With r2SCAN+D3(BJ) in GPAW 26.7.0, we calculate the minimum direct gaps of 10 crystals that contain zinc and list them below. All structures here are relaxed beforehand with PBEsol. Unlike the other columns, the mean atomic mass is not a calculated result but follows from the formula.

| crystal | structure | mean atomic mass (u) | minimum direct gap (eV) |
|---|---|---|---|
| MgZnO2 | R-3m | 30.4 | 3.708 |
| Zn2SiGeN4 | Pc | 35.9 | 3.283 |
| ZnO | rock salt | 40.7 | 2.988 |
| ZnCdGe2O6 | R3 | 41.9 | 2.708 |
| Li2ZnSnS4 | I-42m | 40.8 | 2.288 |
| MgZnSe2 | R3m | 61.9 | 2.262 |
| ZnSe | zinc blende | 72.2 | 1.939 |
| ZnO | wurtzite | 40.7 | 1.232 |
| ZnHgSe2 | P3m1 | 106.0 | 0.364 |
| ZnCdO2 | P-4m2 | 52.4 | 0.343 |

On the whole, the crystals with the higher mean atomic mass have the smaller minimum direct gap. The tendency fails for ZnCdGe2O6 against ZnO (wurtzite): the mean atomic mass of ZnCdGe2O6 is higher (41.9 u versus 40.7 u), and still its minimum direct gap is larger (2.708 eV versus 1.232 eV). The minimum direct gap ranges from 0.343 eV for ZnCdO2 to 3.708 eV for MgZnO2.